Take 15 crystals that contain tantalum. Their density, volume per atom and Fermi velocity were worked out with LAK in VASP, and that is what the table shows. The mean atomic mass isn't a result of the calculations. It follows directly from the formula.

| crystal | mean atomic mass (u) | density (g/cm³) | volume per atom (Å³) | mean Fermi velocity (×10⁵ m/s) |
|---|---|---|---|---|
| TaC (zinc blende) | 96.5 | 11.2 | 14.26 | 7.96 |
| Ta3Ga (Cmmm) | 153.1 | 14.1 | 18.06 | 4.37 |
| TaW3 (Cmmm) | 183.1 | 18.2 | 16.72 | 6.96 |
| TaW3 (Fm-3m) | 183.1 | 18.2 | 16.70 | 7.43 |
| TaC (NiAs type) | 96.5 | 13.4 | 11.96 | 5.42 |
| TaMo (Cmmm) | 138.4 | 13.1 | 17.51 | 6.17 |
| TaMoCN (R3m) | 75.7 | 11.3 | 11.14 | 5.73 |
| TaSi (Cmmm) | 104.5 | 10.9 | 15.92 | 8.88 |
| TaB2 (P6/mmm) | 67.5 | 12.0 | 9.31 | 8.85 |
| TaCu (CsCl type) | 122.2 | 13.1 | 15.54 | 3.39 |
| TaNbCN (R3m) | 75.0 | 10.9 | 11.46 | 7.98 |
| TaAl3 (I4/mmm) | 65.5 | 6.8 | 15.88 | 3.52 |
| TaNbSiC (R3m) | 78.5 | 9.0 | 14.49 | 4.94 |
| TaNb (Cmmm) | 136.9 | 11.9 | 19.14 | 5.32 |
| TaWGe (P3m1) | 145.8 | 13.6 | 17.81 | 5.46 |

If you run down the column, TaNb has the largest volume per atom at 19.14 Å³, and TaB2 has the smallest at 9.31 Å³. There is a tendency here: where the mean atomic mass is higher, the volume per atom is usually larger too. Compare TaW3 (Fm-3m) with TaNb. The mean atomic mass is higher for TaW3 (Fm-3m) (183.1 u against 136.9 u), but the volume per atom of TaW3 (Fm-3m) is smaller (16.70 Å³ against 19.14 Å³).